### Calculated band gap, lattice parameter b and volume per atom for a set of crystals of space group Pm that contain sulfur

The table lists the band gap, lattice parameter b and volume per atom of 11 crystals of space group Pm that contain sulfur, calculated at the LDA level with GPAW 26.7.0. The mean atomic mass requires no calculation and is obtained from the chemical formula.

| crystal | band gap (eV) | b (Å) | volume per atom (Å³) | mean atomic mass (u) |
|---|---|---|---|---|
| Mg4Te2SeS | 1.8 | 4.269 | 27.5 | 58 |
| Mg3Zn2Cd3S8 | 1.8 | 3.936 | 21.6 | 50 |
| ZrHf3Pb4S12 | 0.9 | 3.695 | 22.1 | 92 |
| Zn8Cd2Te5Se4S | 0.4 | 4.125 | 24.8 | 87 |
| Zn4TeSe2S | 0.7 | 3.948 | 21.9 | 72 |
| Zn8Cd2Te3Se4S3 | 0.6 | 4.021 | 23.0 | 77 |
| WMoS4 | 0.8 | 3.126 | 17.0 | 68 |
| ZrHfS6 | 0.8 | 3.555 | 19.3 | 58 |
| HfPtSe2S2 | 0.3 | 3.611 | 20.3 | 99 |
| Zr3HfPb4S12 | 0.9 | 3.708 | 22.2 | 83 |
| Zn8Cd2TeSe4S5 | 0.9 | 3.928 | 21.4 | 68 |

- In general, the volume per atom is larger where the lattice parameter b is larger, although the relation is not strict.
- A counterexample is given by Mg3Zn2Cd3S8 and ZrHf3Pb4S12. With a lattice parameter b of 3.936 Å, Mg3Zn2Cd3S8 exceeds ZrHf3Pb4S12 (3.695 Å) in this respect, but its volume per atom, 21.6 Å³, is smaller than the 22.1 Å³ found for ZrHf3Pb4S12.
- A comparable exception arises for Zn4TeSe2S and Zr3HfPb4S12. The larger lattice parameter b belongs to Zn4TeSe2S (3.948 Å, compared with 3.708 Å for Zr3HfPb4S12), but the volume per atom of Zn4TeSe2S, 21.9 Å³, is smaller than that of Zr3HfPb4S12, 22.2 Å³.
- The mean lattice parameter b is 4.058 Å for the 5 crystals that contain tellurium and 3.605 Å for all others.
- The lattice parameter b ranges from 3.126 Å for WMoS4 to 4.269 Å for Mg4Te2SeS.